For 11 sheets that contain lead the calculated layer spacing and minimum direct gap are given below. The calculations used PBE+D3(BJ) and were run in VASP.

```json
[
  {"crystal": "MgPbO2", "form": "4 layers", "layer spacing (Å)": 4.403, "minimum direct gap (eV)": 1.63},
  {"crystal": "Sn3PbO4", "form": "3 layers", "layer spacing (Å)": 4.913, "minimum direct gap (eV)": 0.50},
  {"crystal": "SnPbO2", "form": "4 layers", "layer spacing (Å)": 5.037, "minimum direct gap (eV)": 1.72},
  {"crystal": "SnPbI6", "form": "2 layers", "layer spacing (Å)": 6.612, "minimum direct gap (eV)": 0.82},
  {"crystal": "SrPbI2Br2", "form": "2 layers", "layer spacing (Å)": 6.810, "minimum direct gap (eV)": 3.01},
  {"crystal": "MgPb3I8", "form": "2 layers", "layer spacing (Å)": 6.959, "minimum direct gap (eV)": 2.58},
  {"crystal": "PbI2", "form": "turned 180°, I over a deeper I", "layer spacing (Å)": 7.038, "minimum direct gap (eV)": 2.48},
  {"crystal": "SnPb3I8", "form": "2 layers", "layer spacing (Å)": 7.069, "minimum direct gap (eV)": 2.23},
  {"crystal": "SiPbCS", "form": "2 layers", "layer spacing (Å)": 7.898, "minimum direct gap (eV)": 0.37},
  {"crystal": "CdPbTe2", "form": "3 layers", "layer spacing (Å)": 8.368, "minimum direct gap (eV)": 0.94},
  {"crystal": "CdPb3O4", "form": "2 layers", "layer spacing (Å)": 8.938, "minimum direct gap (eV)": 1.63}
]
```

The layer spacing is largest for CdPb3O4, with 8.938 Å, and smallest for MgPbO2, with 4.403 Å. There is no clear link between minimum direct gap and layer spacing in this set.